### Calculated lattice parameter a and density for a set of crystals of space group P-4m2 that contain carbon

For 7 crystals of space group P-4m2 that contain carbon, lattice parameter a and density were calculated with PBEsol in the unnamed plane-wave code and are tabulated below. The mean atomic mass is not a calculated result but follows from the formula.

| crystal | a (Å) | mean atomic mass (u) | density (g/cm³) |
|---|---|---|---|
| Fe3C2F | 2.57 | 35.1 | 6.77 |
| GeSiC2 | 3.16 | 31.2 | 4.67 |
| NbSiC2 | 3.19 | 36.3 | 4.92 |
| Si3C | 3.41 | 24.1 | 2.75 |
| ZrTaC2 | 3.46 | 74.0 | 8.29 |
| Cd2Co3Ni3C2 | 3.79 | 60.2 | 9.18 |
| Mn3In2Re3C2 | 4.03 | 97.7 | 12.50 |

Crystals with a larger lattice parameter a mostly have a higher mean atomic mass as well. Counter to this, the mean atomic mass of Si3C (24.1 u) is lower than that of Fe3C2F (35.1 u), although Si3C has the larger lattice parameter a (3.41 Å against 2.57 Å).